Listed below are bulk modulus and minimum direct gap for 10 crystals of space group P3m1. None of the values is measured, since all come from LDA calculations in the unnamed code.

| crystal | bulk modulus (GPa) | minimum direct gap (eV) |
|---|---|---|
| GaInN2 | 166.73 | 0.4 |
| Zn5CdSe6 | 67.97 | 0.8 |
| Zn5CdTe6 | 52.94 | 1.0 |
| ScInN2 | 87.74 | 1.2 |
| ZrPI | 34.47 | 1.6 |
| Zn5CdS6 | 81.58 | 1.6 |
| CaZnO2 | 109.39 | 1.7 |
| ZrPCl | 33.99 | 1.8 |
| ScGa2N3 | 180.77 | 2.4 |
| Al3AsP2 | 84.93 | 2.4 |

Across the table, the bulk modulus is highest for ScGa2N3 and lowest for ZrPCl. The two values are 180.77 GPa and 33.99 GPa. The minimum direct gap and the bulk modulus do not appear to be related in any clear way in these data. In the series Zn5CdS6 81.58 GPa, Zn5CdSe6 67.97 GPa, Zn5CdTe6 52.94 GPa, one element moves down a group while the rest stays fixed. The bulk modulus falls at every step. Crystals that contain nitrogen number 3 in this table. Their mean bulk modulus is 145.08 GPa, compared with 66.47 GPa for the others.